# Crystals that contain strontium and their calculated volume per atom and formation energy

The table lists the volume per atom and formation energy of 12 crystals that contain strontium, as calculated with PBEsol in VASP 6.6.1. The mean atomic mass follows from the chemical formula alone and is not a result of the calculations.

```
crystal               volume per atom (Å³)  mean atomic mass (u)  formation energy (eV/atom)
SrCrO4 (P2_1/c)                     14.143                 33.94                      −2.467
SrLaCuBO5 (P4bm)                    12.244                 42.32                      −2.568
Sr2NbGaO6 (P4/mmm)                  12.394                 43.39                      −2.794
SrYMg4 (P6_3mc)                     27.623                 45.62                      −0.055
SrMgSi (P4/nmm)                     25.186                 46.67                      −0.429
Sr3NbInO7 (I4mm)                    14.421                 48.55                      −2.676
SrLa2Sn3O9 (P-3m1)                  14.447                 57.70                      −2.219
Sr3Ru2Br2O5 (I4/mmm)                16.747                 58.73                      −1.854
Sr4LiMg (I422)                      42.596                 63.62                       0.000
BaSrPt2P2 (P-3m1)                   22.602                112.84                      −1.070
SrFePbBi (I4/mmm)                   27.123                139.91                      −0.087
SrHg2 (P6/mmm)                      27.831                162.93                      −0.565
```

The formation energy is highest for Sr4LiMg, at 0.000 eV/atom, and lowest for Sr2NbGaO6, at −2.794 eV/atom. Crystals with a higher formation energy tend to have a larger volume per atom as well. One exception concerns SrFePbBi and SrHg2. The formation energy is higher for SrFePbBi (−0.087 eV/atom) than for SrHg2 (−0.565 eV/atom), while the volume per atom of SrFePbBi, at 27.123 Å³, is smaller than that of SrHg2, at 27.831 Å³.

Whether all of these crystals can actually be made is not settled by calculations of this kind, and some exist only on paper.